### Computed surface energy and mean nearest-neighbour distance for a set of films that contain oxygen

For 16 films that contain oxygen, we report the surface energy and mean nearest-neighbour distance as obtained from calculations with SevenNet-l3i5, run in SevenNet.

| crystal | crystal structure | film | surface energy (J/m²) | mean nearest-neighbour distance (Å) |
|---|---|---|---|---|
| Sr2HfSnO6(100) | I4/m | 8.5 Å | 1.133 | 2.1283 |
| Ti2O(11-20) | CdI2 type | 6.0 Å | 1.331 | 2.0218 |
| LaYSc2O6(010) | Cm | 3.5 Å | 0.941 | 2.0305 |
| CuO(101) | P4_2/mmc | 7.7 Å | 0.593 | 1.8735 |
| ZnAlInO4(11-20) | R3m | 6.6 Å | 1.001 | 1.9195 |
| Ba2Sr2P2O(100) | I4/mmm | 9.6 Å | 0.495 | 2.8303 |
| Zn2CdO3(100) | Cmc2_1 | 15.4 Å | 0.844 | 2.0080 |
| Ta2O5(010) | Pmmn | 6.5 Å | 0.711 | 1.9415 |
| IrO2(100) | rutile | 6.8 Å | 1.756 | 1.9573 |
| LaScO3(001) | Pnma | 11.3 Å | 1.017 | 2.1323 |
| HfO2(001) | P2_1/c | 10.3 Å | 1.321 | 2.0173 |
| MgZn2O3(010) | Imm2 | 9.8 Å | 0.886 | 1.9492 |
| ZnGeO3(10-11) | R-3 | 12.4 Å | 1.141 | 1.8695 |
| ScGa2InO6(10-10) | P-3m1 | 8.6 Å | 0.915 | 1.9717 |
| SiO2(0001) | P3_221 | 9.1 Å | 2.191 | 1.5985 |
| Ga2O3(0001) | R-3c | 13.4 Å | 0.849 | 1.9121 |

There is no evident connection between the surface energy and the mean nearest-neighbour distance of the crystals listed here.